Table of band gap, ionisation energy and electron affinity for films that contain phosphorus

We consider 13 films that contain phosphorus. For each of them, band gap, ionisation energy and electron affinity were calculated with HSE06@PBE, using GPAW 26.7.0. Before these calculations, all structures had been relaxed with PBEsol.

| crystal | crystal structure | film | band gap (eV) | ionisation energy (eV) | electron affinity (eV) |
|---|---|---|---|---|---|
| BaP2C(10-10) | R-3m | 7.5 Å | 1.582 | 4.7 | 3.16 |
| AlInP2(010) | Cm | 10.0 Å | 2.285 | 5.9 | 3.60 |
| In2AsP(11-20) | P3m1 | 4.2 Å | 2.484 | 5.8 | 3.33 |
| AlIn2SbP2(100) | Imm2 | 6.3 Å | 0.726 | 5.2 | 4.52 |
| Mg3P2(11-20) | P-3m1 | 6.2 Å | 1.334 | 5.0 | 3.69 |
| GaInP2(11-20) | P3m1 | 8.0 Å | 2.334 | 5.8 | 3.49 |
| Al3Ga2As2P3(010) | Cm | 7.8 Å | 1.929 | 5.9 | 3.96 |
| AlBPN(11-20) | R3m | 9.5 Å | 1.859 | 5.5 | 3.66 |
| AlP(11-20) | wurtzite | 11.6 Å | 2.557 | 6.2 | 3.69 |
| MgSiP2(110) | I-42d | 4.1 Å | 2.023 | 6.0 | 4.01 |
| B2PN(11-20) | – | 7 Å, P at the surface | 0.981 | 5.4 | 4.43 |
| AlGaBP3(010) | Imm2 | 7.2 Å | 0.972 | 5.4 | 4.45 |
| BaNaP(10-10) | P-62m | 13.6 Å | 1.192 | 2.8 | 1.62 |

For AlP(11-20) the band gap is 2.557 eV, the largest value in the table. For AlIn2SbP2(100) it is 0.726 eV, the smallest value. Next we compare the band gap with the ionisation energy. Crystals with a larger band gap mostly have a higher ionisation energy as well. BaP2C(10-10) and AlGaBP3(010) run against this tendency. Although BaP2C(10-10) has the larger band gap (1.582 eV, compared with 0.972 eV for AlGaBP3(010)), its ionisation energy of 4.7 eV is lower than the 5.4 eV of AlGaBP3(010). Next, compare In2AsP(11-20) with MgSiP2(110). This comparison also goes against the tendency. The band gap is 2.484 eV for In2AsP(11-20) and 2.023 eV for MgSiP2(110), so the band gap of In2AsP(11-20) is larger. The ionisation energy is 5.8 eV for In2AsP(11-20) and 6.0 eV for MgSiP2(110). Thus the ionisation energy of In2AsP(11-20) is lower than that of MgSiP2(110). Consider only the 3 crystals that contain boron. Their mean band gap comes to 1.271 eV. The remaining crystals give a mean of 1.845 eV.